# Table: band gaps, crystals that contain germanium

Table of band gaps, calculated with PBE+D3 in GPAW 26.7.0, covering 15 crystals that contain germanium. Structures were relaxed beforehand with PBE. The mean atomic mass is not a calculated result but follows from the formula.

| crystal | structure | mean atomic mass (u) | band gap (eV) |
|---|---|---|---|
| Si2GeN4 | Pm | 26.40 | 3.46 |
| GeSn2C3N8 | Pm | 32.72 | 0.68 |
| GeSn2C | P-4m2 | 80.52 | 0.00 |
| SiGeSn2O8 | P2/m | 38.84 | 0.93 |
| Mg2SiGeO6 | Cm | 24.53 | 3.21 |
| Si2GeO6 | C222 | 24.98 | 4.49 |
| Ba3Al3SiGe2 | R32 | 74.03 | 0.00 |
| SiGe5N8 | Pm | 35.95 | 2.30 |
| GeO2 | P6_222 | 34.88 | 2.95 |
| GeSn3C2 | Cmc2_1 | 75.46 | 0.00 |
| ZnGeO3 | C2/c | 37.20 | 2.17 |
| Ba3Cu3SiGe2 | R32 | 86.22 | 0.00 |
| Ba3Cd3SiGe2 | R32 | 102.51 | 0.00 |
| GeSnSb4Te8 | P1 | 121.37 | 0.15 |
| SiGeO4 | P2_1 | 27.45 | 4.30 |

The mean atomic mass broadly runs against the band gap: a larger band gap usually comes with a lower mean atomic mass. The trend fails for GeSnSb4Te8 and GeSn2C. Although the band gap of GeSnSb4Te8 is larger (0.15 eV, against 0.00 eV), its mean atomic mass is higher, at 121.37 u against 80.52 u.